Here you find 14 crystals that contain carbon with their longitudinal speed of sound, elastic constant C44 and Poisson's ratio, all calculated with r2SCAN using VASP.

```
crystal            longitudinal speed of sound (km/s)  C44 (GPa)  Poisson's ratio
Si2GeC3 (P6_3mc)                                10.52     160.76            0.162
SiC (R-3m)                                      12.03     132.41            0.164
Sc3SnC (Pm-3m)                                   6.90      82.49            0.184
Hf3VC4 (Pm-3m)                                   6.79     188.19            0.197
ZrNbC2 (P-3m1)                                   8.66     214.30            0.203
Si7C (P-43m)                                     9.45      98.65            0.206
ZrNbCN (P4/mmm)                                  8.39     148.42            0.235
Al4SeCN2 (I-42m)                                 8.81     132.22            0.238
NbMoC2 (P4/mmm)                                  8.48     167.75            0.250
ThC (rock salt)                                  4.81      85.94            0.263
Ta2C (CdI2 type)                                 5.62     137.18            0.267
ZrAlC2 (P4/mmm)                                  8.23      97.89            0.269
WC (rock salt)                                   6.30     127.72            0.300
TaC (zinc blende)                                5.60      97.20            0.329
```

Crystals with a higher longitudinal speed of sound mostly have a lower Poisson's ratio. Not every pair fits. The Poisson's ratio of Al4SeCN2 is higher than that of Sc3SnC (0.238 against 0.184), although the longitudinal speed of sound of Al4SeCN2 is higher (8.81 km/s against 6.90 km/s). The highest longitudinal speed of sound in the table belongs to SiC (12.03 km/s), the lowest to ThC (4.81 km/s).